SIESTA was used to compute the effective electron mass, effective hole mass and band gap of 8 crystals that contain barium with PBE. The table collects the results.

```
crystal      structure  electron mass (mₑ)  hole mass (mₑ)  band gap (eV)
BaSn2PbO6         Amm2               0.199           1.579           0.46
BaCdSeO             Pm               0.248           0.492           0.41
Ba2Ti2SO5         Pmm2               0.570           1.041           1.26
BaHfAl2O6          R32               0.605           1.105           3.15
Ba2NF            P-3m1               0.641           2.284           1.58
Ba3CaMn4O12      P-3m1               0.676           2.352           0.57
BaTiAl2O6       P4/mmm               0.939           1.847           0.40
BaLiB3S6            Cc               1.501           1.790           2.82
```

Knowing the effective electron mass of a crystal in this table tells you little about its band gap. The band gap ranges from 0.40 eV for BaTiAl2O6 up to 3.15 eV for BaHfAl2O6.